## Distance to the site's neighbours and change in volume per atom of point defects in crystals that contain lead: calculated values

This table contains 10 point defects in crystals that contain lead. For each, the distance to the site's neighbours and change in volume per atom were calculated with PET-OMat-S in UPET.

\begin{tabular}{lrrrr}
\hline
crystal & crystal structure & defect & mean distance to neighbours (Å) & change in volume (\%) \\
\hline
PbSe & rock salt & Nb-doped, cell of 54 atoms & 2.752 & -1.4 \\
ZrFe2PbO6 & R3 & Ca-doped, cell of 40 atoms & 2.430 & -1.1 \\
Sn3Pb3Se5S & P3m1 & Sb-doped, cell of 48 atoms & 2.917 & 0.8 \\
Si4PbC5 & R3m & Ge-doped, cell of 40 atoms & 2.012 & 0.8 \\
PbSnS2 & Pmmm & Sb-doped, cell of 24 atoms & 3.057 & 2.5 \\
SiGe2Pb & P-4m2 & 12.5\% Ga & 2.526 & 0.4 \\
ZrTiPb2O6 & Amm2 & 8.33\% N & 2.137 & 0.9 \\
SnPb3Se4 & R-3m & In-doped, cell of 32 atoms & 3.037 & -0.9 \\
Pb6Se5S & C2/m & 10\% P & 2.950 & -1.4 \\
SnPb4S5 & Immm & 25\% Li & 2.838 & -8.0 \\
\hline
\end{tabular}

The table shows no clear relation between the distance to the site's neighbours and the change in volume per atom. The change in volume per atom is largest for Sb-doped PbSnS2, at 2.5 %, and smallest for SnPb4S5 with 25% Li, at -8.0 %.